**Screening results: density and lattice parameter a for crystals of space group P3m1**

We ran PBE+D3 calculations in VASP 6.6.1 for 12 crystals of space group P3m1. The table gives the resulting density and lattice parameter a for each of them.

| crystal | density (g/cm³) | a (Å) |
|---|---|---|
| GaInSb2 | 5.48 | 4.49 |
| In3SbAsP | 5.28 | 4.39 |
| Cd3Hg3Se5S | 6.65 | 4.31 |
| GaIn3Te4 | 5.49 | 4.31 |
| In3AsP2 | 4.96 | 4.23 |
| CaLiGaAs2 | 4.20 | 4.18 |
| Ga3SbAsP | 4.98 | 4.09 |
| Al3SbAsP | 3.52 | 4.09 |
| In4TeSeS2 | 5.08 | 4.07 |
| Zn2PCl | 3.67 | 3.96 |
| GaBP2 | 3.76 | 3.50 |
| MgGeN2 | 4.29 | 3.22 |

Sorting the table by lattice parameter a shows that the density mostly increases along with it, in the sense that a larger lattice parameter a tends to go with a higher density. Compare Al3SbAsP with MgGeN2: the lattice parameter a is larger for Al3SbAsP (4.09 Å against 3.22 Å), while the density is lower (3.52 g/cm³ against 4.29 g/cm³). Close in lattice parameter a (4.09 Å and 4.07 Å), Al3SbAsP and In4TeSeS2 still end up well apart in density (3.52 g/cm³ and 5.08 g/cm³). Among these crystals, Cd3Hg3Se5S has the highest density, at 6.65 g/cm³, while Al3SbAsP has the lowest density, at 3.52 g/cm³. A clean group trend shows up in Al3SbAsP 3.52 g/cm³, Ga3SbAsP 4.98 g/cm³, In3SbAsP 5.28 g/cm³. As one element moves down its group, the density goes up each time.